# Point defects in crystals that contain tellurium compared by substitution energy and maximum gap near the Fermi level

For 12 point defects in crystals that contain tellurium, the substitution energy and maximum gap near the Fermi level were calculated with PBE+D3(BJ) in GPAW, and the results are collected below.

```json
[
  {"crystal": "In4TeSe2S", "crystal structure": "P3m1", "defect": "Zn-doped, cell of 32 atoms", "substitution energy (eV)": 0.568, "max. gap near the Fermi level (eV)": 0.36},
  {"crystal": "Mo4Te3Se5", "crystal structure": "P3m1", "defect": "S-doped, cell of 36 atoms", "substitution energy (eV)": -0.451, "max. gap near the Fermi level (eV)": 0.35},
  {"crystal": "W2TeSe3", "crystal structure": "P3m1", "defect": "Ta-doped, cell of 24 atoms", "substitution energy (eV)": -0.868, "max. gap near the Fermi level (eV)": 0.59},
  {"crystal": "Sb2TeSeS", "crystal structure": "R3m", "defect": "Br-doped, −1.5% biaxial strain in the (0001) plane, cell of 35 atoms", "substitution energy (eV)": 0.624, "max. gap near the Fermi level (eV)": 0.37},
  {"crystal": "Mo2TeSe3", "crystal structure": "P3m1", "defect": "Br-doped, −3% biaxial strain in the (0001) plane, cell of 24 atoms", "substitution energy (eV)": 0.987, "max. gap near the Fermi level (eV)": 0.33},
  {"crystal": "WMoTeS3", "crystal structure": "P3m1", "defect": "P-doped, cell of 24 atoms", "substitution energy (eV)": 1.499, "max. gap near the Fermi level (eV)": 0.33},
  {"crystal": "W2TeS3", "crystal structure": "Pmn2_1", "defect": "Br-doped, cell of 24 atoms", "substitution energy (eV)": 0.539, "max. gap near the Fermi level (eV)": 0.49},
  {"crystal": "BiSbTe3", "crystal structure": "R3m", "defect": "Ti-doped, cell of 35 atoms", "substitution energy (eV)": -0.519, "max. gap near the Fermi level (eV)": 0.37},
  {"crystal": "W4Te3S5", "crystal structure": "Cm", "defect": "V-doped, cell of 24 atoms", "substitution energy (eV)": -0.336, "max. gap near the Fermi level (eV)": 0.51},
  {"crystal": "Sb2Te2S", "crystal structure": "R3m", "defect": "Se-doped, cell of 35 atoms", "substitution energy (eV)": 0.088, "max. gap near the Fermi level (eV)": 0.53},
  {"crystal": "MoTeS", "crystal structure": "P6_3mc", "defect": "W-doped, cell of 24 atoms", "substitution energy (eV)": 0.392, "max. gap near the Fermi level (eV)": 0.38},
  {"crystal": "WMoTeSe3", "crystal structure": "P3m1", "defect": "Bi-doped, cell of 36 atoms", "substitution energy (eV)": 2.257, "max. gap near the Fermi level (eV)": 0.32}
]
```

The substitution energy and the maximum gap near the Fermi level largely run against each other: a higher substitution energy usually comes with a smaller maximum gap near the Fermi level. One exception is Br-doped W2TeS3, which has a higher substitution energy than S-doped Mo4Te3Se5 (0.539 eV against -0.451 eV) but a larger maximum gap near the Fermi level (0.49 eV against 0.35 eV).

We treat the defects as neutral, and their energies are taken relative to the pure elements with which atoms are exchanged.